Computed values for crystals of three elements: entropy at 298 K, mean nearest-neighbour distance and maximum zone-centre phonon frequency without LO shift

Below are the entropy at 298 K, mean nearest-neighbour distance and maximum zone-centre phonon frequency without LO shift of 9 crystals of three elements. All values come from calculations with PET-OMAD-S in UPET.

| crystal | entropy at 298 K (J/(K·mol of atoms)) | mean nearest-neighbour distance (Å) | max. phonon at Γ, no LO shift (cm⁻¹) |
|---|---|---|---|
| AlBP2 (P-4m2) | 16.6 | 2.1080 | 654.25 |
| YSc2N3 (P-3m1) | 17.1 | 2.2851 | 632.91 |
| InAsO4 (I4_1/a) | 18.7 | 1.8200 | 770.90 |
| MgZnO2 (P3m1) | 19.3 | 1.9732 | 529.77 |
| TaNbMo2 (Cmmm) | 32.0 | 2.7478 | 229.50 |
| ZrRuSb (half-Heusler) | 37.8 | 2.7130 | 172.19 |
| ZnIn2Se4 (I-4) | 40.2 | 2.5021 | 213.31 |
| Na2LiPb (F-43m) | 43.4 | 3.1815 | 216.45 |
| KCdBi (P4/nmm) | 50.9 | 3.2092 | 126.98 |

The entropy at 298 K ranges from 16.6 J/(K·mol of atoms) for AlBP2 to 50.9 J/(K·mol of atoms) for KCdBi. There is a general trend in the table. When the maximum zone-centre phonon frequency without LO shift is higher, the entropy at 298 K is in most cases lower. Not every pair follows the tendency. Na2LiPb has the higher maximum zone-centre phonon frequency without LO shift (216.45 cm⁻¹, compared with 172.19 cm⁻¹ for ZrRuSb), yet its entropy at 298 K is higher (43.4 J/(K·mol of atoms), compared with 37.8 J/(K·mol of atoms)).